**Band gaps for a set of crystals of space group P4mm**

For 8 crystals of space group P4mm, the band gaps were calculated with B3LYP using VASP and are given below. The geometries were taken from an earlier relaxation with PBE+D3(BJ). Unlike the other columns, the mean atomic mass is derived directly from the formula rather than calculated.

| crystal | mean atomic mass (u) | band gap (eV) |
|---|---|---|
| MgTiO3 | 24.0 | 4.93 |
| MgZrO3 | 32.7 | 4.19 |
| TiHgBi2O6 | 76.2 | 3.43 |
| MgGeO3 | 29.0 | 3.41 |
| MgSnO3 | 38.2 | 3.12 |
| Bi2IBrO2 | 109.5 | 2.81 |
| As2IBrO2 | 64.8 | 1.42 |
| In2IBrO2 | 78.1 | 1.02 |

- A larger band gap is in general accompanied by a lower mean atomic mass.
- One departure is seen for TiHgBi2O6, whose band gap of 3.43 eV is larger than the 3.12 eV of MgSnO3, while its mean atomic mass of 76.2 u is higher than the 38.2 u of MgSnO3.
- Values of band gap extend from 1.02 eV, calculated for In2IBrO2, up to 4.93 eV, calculated for MgTiO3.
- Crystals that contain bromine, 3 in number, average 1.75 eV in band gap, while the remaining crystals average 3.82 eV.
- TiHgBi2O6 and MgGeO3 have nearly the same band gap (3.43 eV and 3.41 eV), but clearly different values of mean atomic mass (76.2 u and 29.0 u).